### Density and mean nearest-neighbour distance for a set of crystals that contain manganese

Calculations with CHGNet 0.3.0+D3(BJ) in the chgnet package provide the density and mean nearest-neighbour distance of the 9 crystals that contain manganese shown in the table below. The column of mean atomic mass is obtained from the formula of each crystal rather than from the calculations.

```
crystal	structure	density (g/cm³)	mean atomic mass (u)	mean nearest-neighbour distance (Å)
MnBi2Te4	R-3m	7.7	140	2.95
MnBi2Te2Se2	R-3m	7.6	127	2.87
MnCd2S3	Imm2	4.4	63	2.43
KMnTlF4	I4mm	5.2	53	2.26
CsKMnF4	I4mm	3.9	43	2.33
RbMnF3	cubic perovskite	4.2	39	2.31
RbKMnF4	I4mm	3.5	36	2.28
RbKMn2F6	Fm-3m	3.8	35	2.30
KNaMnF4	I4mm	2.9	28	2.17
```

A higher mean atomic mass is, for the most part, accompanied by a larger mean nearest-neighbour distance. KMnTlF4 departs from this tendency. Its mean atomic mass is higher than that of RbMnF3 (53 u against 39 u), yet its mean nearest-neighbour distance is smaller (2.26 Å against 2.31 Å). Of the crystals listed, MnBi2Te4 has the largest mean nearest-neighbour distance, at 2.95 Å, and KNaMnF4 the smallest mean nearest-neighbour distance, at 2.17 Å.